Crystals of two elements, computed minimum direct gap and volume per atom

The table holds calculated minimum direct gap and volume per atom of 17 crystals of two elements. Method: LAK. Program: VASP. The mean atomic mass follows directly from the formula. It was not calculated.

\begin{tabular}{lrrr}
\hline
crystal & mean atomic mass (u) & minimum direct gap (eV) & volume per atom (Å³) \\
\hline
SiO2 (Pa-3) & 20 & 5.478 & 7.38 \\
Si3N4 (I-43d) & 20 & 5.355 & 9.60 \\
GaN (NiAs type) & 42 & 2.370 & 9.80 \\
AlN (zinc blende) & 20 & 5.274 & 10.51 \\
SnO2 (fluorite) & 50 & 2.391 & 11.07 \\
TiC (P3m1) & 30 & 0.572 & 11.62 \\
GeC (P3m1) & 42 & 3.673 & 12.40 \\
Cu2O (Pn-3m) & 48 & 0.808 & 13.62 \\
SnC (wurtzite) & 65 & 1.392 & 16.54 \\
ZnS (rock salt) & 49 & 2.953 & 16.79 \\
SnO2 (P3\_221) & 50 & 2.426 & 17.05 \\
GeO2 (Fd-3m) & 35 & 3.835 & 20.89 \\
Si5Ge (I-4m2) & 36 & 1.158 & 20.93 \\
Na2Pt (P6\_3/mmc) & 80 & 0.542 & 21.67 \\
Si5Ge3 (P3m1) & 45 & 0.950 & 21.67 \\
Au2S (Pn-3m) & 142 & 2.428 & 25.58 \\
RbBr (CsCl type) & 83 & 5.129 & 34.91 \\
\hline
\end{tabular}

RbBr has the largest volume per atom in the table, 34.91 Å³. The smallest volume per atom belongs to SiO2, with 7.38 Å³. Crystals with a larger volume per atom mostly have a higher mean atomic mass as well. GeO2 does not follow this. Its volume per atom is larger than that of SnO2 (fluorite), 20.89 Å³ against 11.07 Å³. Yet its mean atomic mass is lower: 35 u against 50 u.